For 8 films that contain manganese, the density of states near the Fermi level, work function, surface energy and net spin moment per atom were calculated with PBEsol using CP2K 2026.2, and the results are collected below.

\begin{tabular}{lrrrrrr}
\hline
crystal & crystal structure & film & DOS within 0.2 eV of the Fermi level (states/eV per atom) & work function (eV) & surface energy (J/m²) & net moment per atom (μB) \\
\hline
Mn2IrGe(110) & F-43m & 4.1 Å & 0.626 & 4.024 & 1.71 & 2.00 \\
MnZn(110) & CsCl type & 6.2 Å & 0.861 & 4.583 & 1.80 & 1.73 \\
Mn2PtRuP2(100) & Pmn2\_1 & 5.4 Å & 0.651 & 4.638 & 1.93 & 1.16 \\
MnNi2Sb(110) & Heusler & 6.3 Å & 0.705 & 4.585 & 1.18 & 1.10 \\
MnAlGe(100) & P4/nmm & 7.7 Å & 0.618 & 4.660 & 1.56 & 0.83 \\
MgMnGe(100) & P4/nmm & 9.6 Å & 0.699 & 4.100 & 1.43 & 0.81 \\
CsMnP(100) & P4/nmm & 7.6 Å & 0.693 & 2.453 & 0.55 & 0.76 \\
LaMnSi2(001) & Cmcm & 6.0 Å & 0.508 & 3.574 & 1.52 & 0.63 \\
\hline
\end{tabular}

Mn2IrGe(110) has the largest net spin moment per atom in the table, at 2.00 μB, and LaMnSi2(001) the smallest, at 0.63 μB. A higher surface energy tends to come with a larger net spin moment per atom in this table.

Mn2PtRuP2(100) does not fit this tendency. Its surface energy is higher than that of Mn2IrGe(110) (1.93 J/m² against 1.71 J/m²), yet its net spin moment per atom is smaller (1.16 μB against 2.00 μB). Likewise, LaMnSi2(001) does not follow the pattern relative to MnNi2Sb(110). Its surface energy is higher (1.52 J/m², compared with 1.18 J/m² for MnNi2Sb(110)), and yet its net spin moment per atom of 0.63 μB is smaller than the value of 1.10 μB for MnNi2Sb(110).